Using CHGNet 0.3.0 in the chgnet package, we calculated the maximum shift of a host atom and outward shift of the neighbours of 9 point defects in crystals that contain zinc, and the results are listed below.

| crystal | crystal structure | defect | max. shift of a host atom (Å) | mean outward shift of neighbours (Å) |
|---|---|---|---|---|
| ZnS | R3m | Zn vacancy (site 1 of 5), cell of 29 atoms | 0.1 | 0.062 |
| ZnCdSnO4 | Pmma | Zn vacancy, cell of 27 atoms | 0.1 | 0.076 |
| MgZn2Te3 | P3m1 | Zn vacancy (site 4 of 4), cell of 35 atoms | 0.1 | 0.084 |
| ZnGeP2 | I-42d | Ge-on-P antisite, cell of 40 atoms | 0.1 | 0.096 |
| Mg2Zn3S5 | R3m | S vacancy (site 2 of 5), cell of 29 atoms | 0.4 | 0.124 |
| ZnCd3Se2S2 | P3m1 | Cd-on-Se antisite (next to 1 Cd and 3 Zn), cell of 32 atoms | 0.2 | 0.165 |
| V2ZnO6 | C2 | O vacancy (site 2 of 3), cell of 35 atoms | 0.8 | 0.186 |
| Ba2ZnMoO6 | Fm-3m | Mo vacancy, cell of 39 atoms | 0.2 | 0.244 |
| ZnSiN2 | R3m | Si vacancy, cell of 27 atoms | 0.5 | 0.454 |

Of all entries, the Si vacancy in ZnSiN2 has the largest outward shift of the neighbours at 0.454 Å, and the Zn vacancy in ZnS has the smallest outward shift of the neighbours at 0.062 Å. In most cases, the crystals with a larger maximum shift of a host atom also show a larger outward shift of the neighbours. Counterexample: the S vacancy in Mg2Zn3S5, maximum shift of a host atom 0.4 Å, outward shift of the neighbours 0.124 Å, against the Mo vacancy in Ba2ZnMoO6, maximum shift of a host atom 0.2 Å, outward shift of the neighbours 0.244 Å. The maximum shift of a host atom is larger for the S vacancy in Mg2Zn3S5, the outward shift of the neighbours smaller.